Densities of states near the Fermi level of crystals of three elements

The table lists the densities of states near the Fermi level of 11 crystals of three elements, calculated with r2SCAN in VASP. The crystal structures had been relaxed with LDA before these calculations. The mean atomic mass needs no calculation, since it follows from each formula.

| crystal | mean atomic mass (u) | DOS within 0.2 eV of the Fermi level (states/eV per atom) |
|---|---|---|
| NbAlRu2 (Heusler) | 80.5 | 0.047 |
| In3Ag2Au (Amm2) | 126.2 | 0.277 |
| SrAg2Si2 (I4/mmm) | 71.9 | 0.279 |
| Al6NiRu (P-6m2) | 40.2 | 0.309 |
| NaSmS2 (R-3m) | 59.4 | 0.355 |
| Hg5Te2S3 (I4/mmm) | 135.4 | 0.373 |
| Zr2Nb3N5 (R-3m) | 53.1 | 0.389 |
| Ag2AuSb3 (Amm2) | 129.7 | 0.414 |
| InNiCu (P3m1) | 79.0 | 0.431 |
| Co3Au3Sn2 (R3m) | 125.6 | 0.579 |
| AlCoW (P3_112) | 89.9 | 0.644 |

The density of states near the Fermi level ranges from 0.047 states/eV per atom for NbAlRu2 to 0.644 states/eV per atom for AlCoW. Compared crystal by crystal, density of states near the Fermi level and mean atomic mass follow no recognizable pattern. The density of states near the Fermi level hardly separates In3Ag2Au (0.277 states/eV per atom) from SrAg2Si2 (0.279 states/eV per atom), while the mean atomic mass does, with 126.2 u against 71.9 u.